# Worked example: band gaps of crystals that contain potassium

The table holds calculated band gaps for 6 crystals that contain potassium. The method was PBEsol, and the program was Quantum ESPRESSO 7.5. The crystal structures were relaxed beforehand with PBE. Note the mean atomic mass column. It is taken from the formula, not from the calculations.

| crystal | structure | mean atomic mass (u) | band gap (eV) |
|---|---|---|---|
| KNaTiF6 | F-43m | 24.9 | 4.8 |
| KLaZr2O6 | Amm2 | 45.6 | 3.2 |
| K2ReCl6 | Fm-3m | 53.0 | 0.9 |
| K2WBr6 | Fm-3m | 82.4 | 0.0 |
| K2ReBr6 | Fm-3m | 82.6 | 0.8 |
| K2ReI6 | Fm-3m | 114.0 | 0.7 |

The band gap ranges from 0.0 eV for K2WBr6 to 4.8 eV for KNaTiF6. The band gap and the mean atomic mass mostly move in opposite ways. A crystal with a larger band gap usually has a lower mean atomic mass.

Compare K2ReBr6 and K2WBr6. The band gap is larger for K2ReBr6, 0.8 eV against 0.0 eV. Still, the mean atomic mass of K2ReBr6 is higher, 82.6 u against 82.4 u. Going down the group in K2ReCl6 0.9 eV, K2ReBr6 0.8 eV, K2ReI6 0.7 eV, the band gap falls step by step. Now group the crystals. Those that contain rhenium number 3. Their band gap averages 0.8 eV, against 2.7 eV for the others.